**Summary of electron affinity, band gap and ionisation energy across single layers**

Below are electron affinity, band gap and ionisation energy of 12 single layers. All values come from LDA calculations run in VASP. The crystal structures had been relaxed with r2SCAN before these calculations.

```
crystal    electron affinity (eV)  band gap (eV)  ionisation energy (eV)
CdMoTeO6                    5.074          3.251                    8.33
CuF2                        7.356          0.427                    7.78
Ga2SeS                      4.184          1.943                    6.13
Hf2Se3S                     5.294          0.583                    5.88
Ga4TeSeS2                   4.193          1.684                    5.88
Ga2TeS                      4.175          1.554                    5.73
GaIn5Te6                    4.321          1.254                    5.57
BiSbTe2S                    4.758          0.722                    5.48
BiSbTe2Se                   4.813          0.607                    5.42
MoTeSe                      4.094          1.228                    5.32
WTeSe                       3.872          1.262                    5.13
WTe2                        4.019          1.011                    5.03
```

The electron affinity ranges from 3.872 eV for WTeSe to 7.356 eV for CuF2. The electron affinity and the ionisation energy tend to rise together, with some exceptions. The comparison between BiSbTe2Se and Ga2SeS breaks the pattern. The electron affinity is 4.813 eV for BiSbTe2Se and 4.184 eV for Ga2SeS, but the ionisation energy of BiSbTe2Se, 5.42 eV, is lower than the 6.13 eV found for Ga2SeS. Of the entries, 9 contain tellurium. Their electron affinity averages 4.369 eV, that of the others 5.611 eV.